### Table of density and volume per atom for crystals that contain strontium

This table covers 10 crystals that contain strontium. Its columns give the density and volume per atom. The numbers come from MACE-MPA-0 calculations run in MACE. The column with the mean atomic mass needs no calculation. You can get it from the formula alone.

| crystal | structure | density (g/cm³) | mean atomic mass (u) | volume per atom (Å³) |
|---|---|---|---|---|
| SrCaTi2O6 | P4mm | 4.36 | 31.94 | 12.179 |
| Ba2SrTi3O9 | P4/mmm | 5.61 | 43.32 | 12.823 |
| BaSr3Sc2Nb2O12 | P4mm | 5.14 | 43.40 | 14.013 |
| SrMg2 | P6_3/mmc | 2.39 | 45.41 | 31.494 |
| Sr2RuO4 | I4/mmm | 5.74 | 48.62 | 14.056 |
| SrTiSnPbO6 | P4mm | 6.98 | 55.74 | 13.268 |
| BaSr5O6 | P-62m | 5.09 | 55.95 | 18.237 |
| Sr2HfO4 | I4/mmm | 6.38 | 59.68 | 15.522 |
| SrHfCO | R3m | 8.27 | 73.53 | 14.770 |
| SrCaCd4Sb4 | P-3m1 | 5.79 | 106.44 | 30.541 |

Now compare the density with the mean atomic mass. Crystals with a higher density mostly have a higher mean atomic mass as well. This is a tendency, not a strict rule. Here is one exception. The density of Ba2SrTi3O9 is 5.61 g/cm³, and that of SrMg2 is 2.39 g/cm³. So Ba2SrTi3O9 has the higher density. But the mean atomic mass of Ba2SrTi3O9 is lower: 43.32 u, compared with 45.41 u for SrMg2. Why is SrMg2 less dense than Ba2SrTi3O9? Its atoms are heavier, so that is not the answer. The answer is space. Each atom of SrMg2 has 31.494 Å³, while each atom of Ba2SrTi3O9 has 12.823 Å³. Density is mean atomic mass over volume per atom, and here the volume wins.